Below are 9 films that contain rhodium with their density of states near the Fermi level and surface energy. The values come from calculations with r2SCAN, run in GPAW 26.7.0.

```
crystal         crystal structure    film  DOS within 0.2 eV of the Fermi level (states/eV per atom)  surface energy (J/m²)
NbRh(110)                  P4/mmm   6.0 Å                                                       1.01                   2.54
RhB(10-10)              NiAs type  11.6 Å                                                       0.18                   2.47
YRh2Si2(100)               I4/mmm   6.0 Å                                                       0.56                   2.04
Zr2Rh(101)                 I4/mcm  10.5 Å                                                       1.21                   1.81
Al3NiPtRh(110)               P4mm   8.3 Å                                                       0.46                   1.55
RhPb(10-10)                P6/mmm  11.4 Å                                                       0.54                   1.11
RhSn(001)                   P2_13  10.3 Å                                                       0.50                   1.05
BaRh2As2(101)              I4/mmm   3.8 Å                                                       1.09                   0.96
RhPb2(101)                 I4/mcm   4.4 Å                                                       0.75                   0.65
```

The surface energy ranges from 0.65 J/m² for RhPb2(101) to 2.54 J/m² for NbRh(110). The surface energy and the density of states near the Fermi level show no clear relation in this table.